### Crystals of space group P2_1/m that contain germanium: band gap and mean nearest-neighbour distance

For 13 crystals of space group P2_1/m that contain germanium, band gap and mean nearest-neighbour distance were computed with r2SCAN, using the unnamed code, and are collected below.

<table>
<tr><th>crystal</th><th>band gap (eV)</th><th>mean nearest-neighbour distance (Å)</th></tr>
<tr><td>GeSn2As4</td><td>0.00</td><td>2.54</td></tr>
<tr><td>Si2GeN4</td><td>4.28</td><td>1.74</td></tr>
<tr><td>SiGeSnN4</td><td>2.25</td><td>1.80</td></tr>
<tr><td>Pd4SiGe3</td><td>0.00</td><td>2.48</td></tr>
<tr><td>CoNiSiGe</td><td>0.00</td><td>2.28</td></tr>
<tr><td>PdPtSiGe</td><td>0.00</td><td>2.45</td></tr>
<tr><td>Pt2SiGe</td><td>0.00</td><td>2.44</td></tr>
<tr><td>NiPtSiGe</td><td>0.00</td><td>2.37</td></tr>
<tr><td>SiGe</td><td>0.71</td><td>2.38</td></tr>
<tr><td>GeSn2P4</td><td>0.00</td><td>2.42</td></tr>
<tr><td>Ni4SiGe3</td><td>0.00</td><td>2.31</td></tr>
<tr><td>MgGeO2</td><td>2.80</td><td>1.91</td></tr>
<tr><td>Si3Ge</td><td>0.49</td><td>2.37</td></tr>
</table>

As a rule, though with exceptions, the band gap is smaller in crystals whose mean nearest-neighbour distance is larger. Compared with CoNiSiGe, SiGe has a larger mean nearest-neighbour distance, 2.38 Å against 2.28 Å, and nevertheless a larger band gap, 0.71 eV against 0.00 eV. Range of mean nearest-neighbour distance: from 1.74 Å for Si2GeN4 up to 2.54 Å for GeSn2As4. Not all of these crystals are known to be makeable, and calculations like these cannot tell. Some are paper crystals only.